We calculated the band gaps of 6 crystals that contain germanium with vdW-DF3-opt2 in Quantum ESPRESSO. The results are collected in the table below. All structures had first been relaxed with r2SCAN. The properties were then calculated with another method. The mean atomic mass follows from the chemical formula alone, so it is not a calculated result.

| crystal | mean atomic mass (u) | band gap (eV) |
|---|---|---|
| HfNiGe (half-Heusler) | 103.3 | 0.58 |
| Hf3TaSiGe (Aem2) | 136.2 | 0.00 |
| Hf3TaSiGe (Ama2) | 136.2 | 0.00 |
| AlCoGe (Imma) | 52.8 | 0.00 |
| Ge2SiN4 (R3m) | 32.8 | 1.98 |
| Ge2SnN4 (R3m) | 45.7 | 1.01 |

Crystals with a larger band gap mostly have a lower mean atomic mass. This is a tendency, not a strict rule. HfNiGe and AlCoGe do not follow this tendency. HfNiGe has the larger band gap (0.58 eV against 0.00 eV), but its mean atomic mass is higher (103.3 u against 52.8 u). For the 3 crystals that contain hafnium, the mean band gap is 0.19 eV, compared with 1.00 eV for the others.